Below are minimum direct gaps for 11 crystals that contain zinc. These are calculated values, obtained with HSEsol in the unnamed code. All structures had first been relaxed using PBE. Mean atomic masses are given from the formula and are not calculation results.

```
crystal    structure  minimum direct gap (eV)  mean atomic mass (u)
ZnCdSnO4        Pmma                      2.0                    51
ZnHg2SeS2       P3m1                      0.3                   102
Ba2ZnMoO6      Fm-3m                      3.6                    53
MgZn2O3        P-3m1                      3.4                    34
ZrTiZn2O6       C2/m                      4.1                    37
ZnPtF6           R-3                      4.1                    47
TiZnO3        Pna2_1                      4.5                    32
ZnCdGe2O4         Cm                      2.2                    48
ZnCdGeO4        Pmma                      2.2                    45
ZnO         wurtzite                      2.3                    41
CsLiZnF4      P4/mmm                      7.0                    40
```

The largest minimum direct gap is found for CsLiZnF4, with 7.0 eV. The smallest is found for ZnHg2SeS2, with 0.3 eV. A larger minimum direct gap tends to go with a lower mean atomic mass. This is a tendency, not a strict rule. Ba2ZnMoO6 and ZnCdGeO4 go against this tendency. Ba2ZnMoO6 has the larger minimum direct gap of the two (3.6 eV against 2.2 eV). Yet its mean atomic mass is higher: 53 u against 45 u. The mean minimum direct gap is 2.1 eV for crystals that contain cadmium, of which there are 3. For the rest it is 3.7 eV. Whether every crystal here can be made is not shown by these calculations. Some are known only on paper.